## Calculation of bulk modulus and maximum zone-centre phonon frequency without LO shift for crystals of four elements

Calculations were carried out with tblite 0.8.0 at the GFN1-xTB level for 10 crystals of four elements. The bulk modulus and maximum zone-centre phonon frequency without LO shift obtained are listed below.

| crystal | bulk modulus (GPa) | max. phonon at Γ, no LO shift (cm⁻¹) |
|---|---|---|
| W2Mo2SeS7 (Pm) | 57 | 429.86 |
| Al3In3AsP5 (P3m1) | 67 | 390.82 |
| Al3GaInP5 (Imm2) | 71 | 400.45 |
| Al3Ga3P5N (Pmm2) | 72 | 425.94 |
| ScGa3In4N8 (Pm) | 87 | 563.42 |
| YGa4InN6 (Cm) | 93 | 590.71 |
| InB5As3N3 (Cm) | 126 | 1265.26 |
| Si4GePbN8 (Pm) | 147 | 987.35 |
| HfTi5C2N2 (C2) | 193 | 524.24 |
| HfTi3C2N2 (Pmmm) | 216 | 608.86 |

A tendency is observed for the bulk modulus to be higher where the maximum zone-centre phonon frequency without LO shift is higher. W2Mo2SeS7 goes against this: its maximum zone-centre phonon frequency without LO shift is higher than that of Al3GaInP5 (429.86 cm⁻¹ against 400.45 cm⁻¹), yet its bulk modulus is lower (57 GPa against 71 GPa).

For YGa4InN6 relative to HfTi5C2N2, too, the tendency is not observed. With 590.71 cm⁻¹ against 524.24 cm⁻¹, the maximum zone-centre phonon frequency without LO shift of YGa4InN6 is higher, whereas its bulk modulus of 93 GPa is lower than the value of 193 GPa found for HfTi5C2N2. The mean bulk modulus is 133 GPa for the 7 crystals that contain nitrogen and 65 GPa for those that do not. Of all entries, HfTi3C2N2 has the highest bulk modulus and W2Mo2SeS7 the lowest, with 216 GPa and 57 GPa respectively.

Whether all of these crystals can be made is not shown by calculations of this kind, and some of them exist only on paper.